The table below lists the Debye temperature and density of states near the Fermi level of 7 crystals with the fcc structure, all calculated with PBEsol in Quantum ESPRESSO 7.5.

| crystal | elastic Debye temperature (K) | DOS within 0.2 eV of the Fermi level (states/eV per atom) |
|---|---|---|
| Be | 1271 | 0.09 |
| Fe | 699 | 1.62 |
| Mn | 614 | 1.43 |
| Ti | 366 | 1.65 |
| Sc | 325 | 1.84 |
| Zr | 260 | 1.42 |
| Ag | 237 | 0.26 |

The Debye temperature ranges from 237 K for Ag to 1271 K for Be. Knowing the density of states near the Fermi level of a crystal in this set says little about its Debye temperature.